**Calculated band gap, ionisation energy and electron affinity of single layers**

The following values of band gap, ionisation energy and electron affinity were computed for 7 single layers. All calculations were performed with PBEsol in the unnamed code.

```
crystal,band gap (eV),ionisation energy (eV),electron affinity (eV)
GaAl3N4,2.87,5.4,2.5
MgZnBrCl3,4.09,7.4,3.3
Ga3Te2S,1.63,5.2,3.6
IrBr3,1.80,5.7,3.9
InSe,1.64,6.0,4.4
BiSbBr2O2,1.79,6.7,4.9
ZrS3,1.00,5.9,4.9
```

As a rule, though not without exceptions, the band gap is smaller for those crystals whose electron affinity is larger. Exceptions do occur. For BiSbBr2O2, an electron affinity of 4.9 eV is found together with a band gap of 1.79 eV, and for Ga3Te2S, an electron affinity of 3.6 eV together with a band gap of 1.63 eV. Thus BiSbBr2O2 has the larger electron affinity, but its band gap is larger. Of the crystals listed, MgZnBrCl3 has the largest band gap (4.09 eV), while ZrS3 has the smallest band gap (1.00 eV).